### Computed formation energy and minimum direct gap for crystals of space group Cm

The table lists the formation energy and minimum direct gap of 13 crystals of space group Cm, calculated with PBEsol in VASP 6.6.1.

| crystal | formation energy (eV/atom) | minimum direct gap (eV) |
|---|---|---|
| Sn4Se5S3 | −0.37 | 0.3 |
| Y3Al3Ga2N8 | −1.07 | 1.1 |
| Al3InS6 | −0.93 | 1.4 |
| Al2GaN3 | −1.22 | 3.3 |
| Cd3PbTe2Se2 | −0.38 | 1.2 |
| LiAgF2 | −1.89 | 1.1 |
| Cd5HgSeS5 | −0.53 | 0.6 |
| Zn4Te3S | −0.46 | 0.6 |
| MgZn3SeS3 | −0.90 | 1.9 |
| AlGa2BiO6 | −1.95 | 2.5 |
| Al5In2Sb5P2 | −0.16 | 0.4 |
| Ga5As3P2 | −0.35 | 0.9 |
| Si5PbC6 | 0.14 | 1.0 |

The minimum direct gap mostly fell as the formation energy rose across the table. Against this, MgZn3SeS3 had a higher formation energy than LiAgF2 (−0.90 eV/atom and −1.89 eV/atom), while its minimum direct gap was larger (1.9 eV and 1.1 eV). Likewise, Si5PbC6 showed the higher formation energy (0.14 eV/atom, compared with −0.37 eV/atom for Sn4Se5S3), while its minimum direct gap was larger (1.0 eV, compared with 0.3 eV).